# Crystals of space group Cmc2_1: computed minimum direct gap and mean nearest-neighbour distance

For 15 crystals of space group Cmc2_1 we compute the minimum direct gap and mean nearest-neighbour distance with PBE in SIESTA. The table gives the values.

```
crystal  minimum direct gap (eV)  mean nearest-neighbour distance (Å)
MgCd2O3                     0.80                                2.148
NaCuO2                      1.18                                1.986
Rb2S3                       1.33                                2.603
LaSbO4                      1.82                                2.089
Na2GeO3                     3.09                                1.965
TaBiO4                      3.24                                2.033
Sc2TiO5                     3.28                                1.973
SrMgH4                      3.34                                2.018
Li2GeO3                     3.42                                1.845
ScTaO4                      3.44                                1.965
Y3ScO6                      3.83                                2.142
K2SiO3                      3.97                                1.988
Na2SiO3                     4.15                                1.869
Sc2ZrO5                     4.40                                2.052
Sc2HfO5                     4.64                                2.046
```

The mean nearest-neighbour distance spans from 1.845 Å for Li2GeO3 to 2.603 Å for Rb2S3. The minimum direct gap does not follow the mean nearest-neighbour distance in any clear way across these crystals. The mean nearest-neighbour distance changes direction within the series Sc2TiO5 1.973 Å, Sc2ZrO5 2.052 Å, Sc2HfO5 2.046 Å, in which one element descends its group. NaCuO2 and Sc2TiO5 have nearly the same mean nearest-neighbour distance (1.986 Å and 1.973 Å), but clearly different values of the minimum direct gap (1.18 eV and 3.28 eV).